The table listed the volume per atom, formation energy and density of 10 crystals of space group I-4m2, calculated with PBEsol in SIESTA 5.4.2. The mean atomic mass came from the formula alone and needed no calculation.

```
crystal    mean atomic mass (u)  volume per atom (Å³)  formation energy (eV/atom)  density (g/cm³)
InGeBiTe4                129.55                  31.5                       -0.07            6.819
NaTlTe2                  120.64                  31.2                       -0.32            6.421
AlIn2Sb3                 103.65                  33.0                       -0.09            5.217
ZrHfSe4                   97.60                  25.3                       -1.21            6.394
Mg3Hg2Se5                 86.90                  28.0                       -0.85            5.156
In3AsP2                   80.22                  26.8                       -0.20            4.973
Si4Ge5Sn                  59.42                  23.1                        0.05            4.276
Ga3AsP2                   57.67                  21.3                       -0.36            4.496
KInF4                     38.32                  16.8                       -2.54            3.798
Al3AsP2                   36.30                  21.5                       -0.53            2.799
```

The volume per atom ranged from 16.8 Å³ for KInF4 to 33.0 Å³ for AlIn2Sb3. Crystals with a higher mean atomic mass tended to have a larger volume per atom as well. Not every crystal followed this tendency. InGeBiTe4, with a mean atomic mass of 129.55 u, had a higher mean atomic mass than AlIn2Sb3 (103.65 u), yet its volume per atom of 31.5 Å³ was smaller than the 33.0 Å³ of AlIn2Sb3.